Calculated values for sheets that contain tungsten, energy above the bulk and mean nearest-neighbour distance

This memo covers 7 sheets that contain tungsten. Their energy above the bulk and mean nearest-neighbour distance come from r2SCAN+D3(BJ) calculations run in VASP 6.6.1 and are given in the table that follows.

```
crystal          form  energy above the bulk (J/m²)  mean nearest-neighbour distance (Å)
HfWSe4       2 layers                          0.43                                 2.57
WMoSe3S  single layer                          0.44                                 2.47
WMo2Se6      2 layers                          0.46                                 2.53
W3SeS5       2 layers                          0.48                                 2.42
WMoTeS3      2 layers                          0.50                                 2.45
TaWS4        2 layers                          0.53                                 2.42
W2N3         2 layers                          0.64                                 2.05
```

The table shows an inverse tendency between energy above the bulk and mean nearest-neighbour distance. A higher energy above the bulk mostly comes with a smaller mean nearest-neighbour distance. When WMo2Se6 and WMoSe3S are compared, the tendency is reversed: WMo2Se6 has the higher energy above the bulk, 0.46 J/m² against 0.44 J/m², yet its mean nearest-neighbour distance is larger, 2.53 Å against 2.47 Å. The highest energy above the bulk in the table belongs to W2N3, and the lowest energy above the bulk belongs to HfWSe4. For the 4 crystals that contain selenium, the mean energy above the bulk comes to 0.45 J/m². For all others it comes to 0.56 J/m².